Crystals that contain arsenic and their density and volume per atom

Calculated values of density and volume per atom are reported here for 14 crystals that contain arsenic. They were obtained with the unnamed plane-wave code at the PBE level. The mean atomic mass requires no calculation, being determined by the composition of each crystal.

```
crystal,structure,density (g/cm³),volume per atom (Å³),mean atomic mass (u)
Zn3AsN,Pm-3m,6.511,14.54,57.01
InBAs2,P-4m2,5.484,20.85,68.87
BAs3,P4/mmm,5.963,16.40,58.89
Si3As,Im-3m,3.867,17.09,39.79
In4Sb3As,P3m1,5.385,34.67,112.44
SnAsTe3,cubic perovskite,5.282,36.25,115.29
B3As5,P-6m2,5.331,15.85,50.88
InB2As3,P6/mmm,6.015,16.62,60.20
Si5As3,Im-3m,4.605,16.46,45.65
KHfAs,P6_3/mmc,4.527,35.76,97.50
BAs2,I4/mmm,4.577,19.43,53.55
In2SbAs,Pmm2,6.273,28.21,106.58
In3Sb2As,Amm2,6.081,30.17,110.48
Sn2As,P-31m,5.853,29.54,104.11
```

The volume per atom ranges from 14.54 Å³ for Zn3AsN to 36.25 Å³ for SnAsTe3. In most cases, a crystal whose mean atomic mass is higher also has a volume per atom that is larger. The trend does not hold for Zn3AsN and Si3As. The mean atomic mass is higher for Zn3AsN (57.01 u) than for Si3As (39.79 u), but the volume per atom of Zn3AsN, 14.54 Å³, is smaller than the 17.09 Å³ of Si3As. The mean volume per atom is 31.02 Å³ for the 3 crystals that contain antimony and 21.71 Å³ for those that do not.